**Transverse speed of sound, elastic constant C33 and elastic constant C44 of crystals of space group R32 that contain oxygen**

The transverse speed of sound, elastic constant C33 and elastic constant C44 shown here for 14 crystals of space group R32 that contain oxygen were obtained by calculation, with SevenNet-l3i5 as the method and SevenNet as the program.

| crystal | transverse speed of sound (km/s) | C33 (GPa) | C44 (GPa) |
|---|---|---|---|
| Sc3AlO6 | 4.6 | 263.33 | 84 |
| AlInO3 | 3.8 | 277.12 | 78 |
| CdPbO3 | 2.1 | 141.14 | 36 |
| ScInO3 | 3.4 | 218.83 | 65 |
| ZnSnO3 | 2.7 | 227.70 | 45 |
| KBe2BCl2O3 | 3.8 | 45.35 | 15 |
| RbZn2BO3F2 | 2.2 | 18.33 | 9 |
| ScAlO3 | 5.0 | 295.52 | 91 |
| NaLiTa2O6 | 3.4 | 238.17 | 76 |
| RbMg2BO3F2 | 2.6 | 19.28 | 9 |
| LaScO3 | 3.1 | 146.99 | 47 |
| YAlO3 | 3.9 | 211.89 | 67 |
| CdSnO3 | 2.5 | 192.75 | 43 |
| Sc4S3O3 | 3.3 | 134.33 | 44 |

As a rule, though not a strict one, the crystals with a higher transverse speed of sound are also those with a higher elastic constant C44. One exception is KBe2BCl2O3 compared with LaScO3. Although the transverse speed of sound of KBe2BCl2O3 is higher, at 3.8 km/s against 3.1 km/s, its elastic constant C44 of 15 GPa is lower than the 47 GPa of LaScO3. The mean transverse speed of sound is 4.3 km/s for the 4 crystals that contain aluminium and 2.9 km/s for all the others. These results say nothing about whether every crystal here can be made, and some of them exist only on paper.